# Computed density and volume per atom across a set of crystals that contain gallium

This table reports the density and volume per atom of 8 crystals that contain gallium, calculated with SevenNet-0 using SevenNet.

```
crystal       structure  density (g/cm³)  volume per atom (Å³)
GaBiO3              R32             8.19                13.253
Zn2Ga2CdGeO8         Cm             5.92                11.683
AlGaIn2N4          P3m1             5.86                13.546
Al2GaInN4            Cm             5.00                12.236
Al2Ga2InSb5         R3m             4.85                31.403
SrGa2            P6/mmm             4.77                26.352
GaAlSb2              Cm             4.68                30.186
GaAlSb2          Pmc2_1             4.68                30.206
```

Splitting the table into the 5 crystals that contain aluminium and the rest gives mean values of density of 5.01 g/cm³ and 6.29 g/cm³, respectively. Moving to entries with a higher density, one usually finds that the volume per atom is smaller. One deviation concerns Al2Ga2InSb5 and GaAlSb2 (Cm), where the density is higher for Al2Ga2InSb5 (4.85 g/cm³, compared with 4.68 g/cm³ for GaAlSb2 (Cm)) but the volume per atom of Al2Ga2InSb5 (31.403 Å³) is larger than that of GaAlSb2 (Cm) (30.186 Å³). For Al2Ga2InSb5 the volume per atom is larger than for GaAlSb2 (Cm), yet the density is higher. This follows from the mean atomic masses, 91.70 u for Al2Ga2InSb5 and 85.06 u for GaAlSb2 (Cm): the heavier atoms of Al2Ga2InSb5 outweigh the extra room they take up.